### Crystals that contain oxygen, with calculated band gap and volume per atom

Below are 7 crystals that contain oxygen. For each, the table gives band gap and volume per atom as calculated with r2SCAN in VASP.

| crystal | structure | band gap (eV) | volume per atom (Å³) |
|---|---|---|---|
| BaSrTi2O6 | Pmma | 2.2 | 12.38 |
| Ca4AgAuO6 | C2/m | 0.0 | 13.73 |
| Cs3RbAs4O8 | Pm | 4.2 | 21.98 |
| SrCaTa2O6 | P4/mmm | 0.0 | 12.98 |
| BiOF | R-3m | 3.5 | 15.45 |
| Ba2O3 | I4_1md | 3.4 | 19.23 |
| TiNbO4 | Cmmm | 0.0 | 11.13 |

A larger band gap mostly goes with a larger volume per atom in this table. An example that breaks the trend is BaSrTi2O6, whose band gap of 2.2 eV is larger than the 0.0 eV of Ca4AgAuO6, but whose volume per atom of 12.38 Å³ is smaller than the 13.73 Å³ of Ca4AgAuO6. Whether each crystal can be made is not shown by calculations like these. Some may exist only on paper.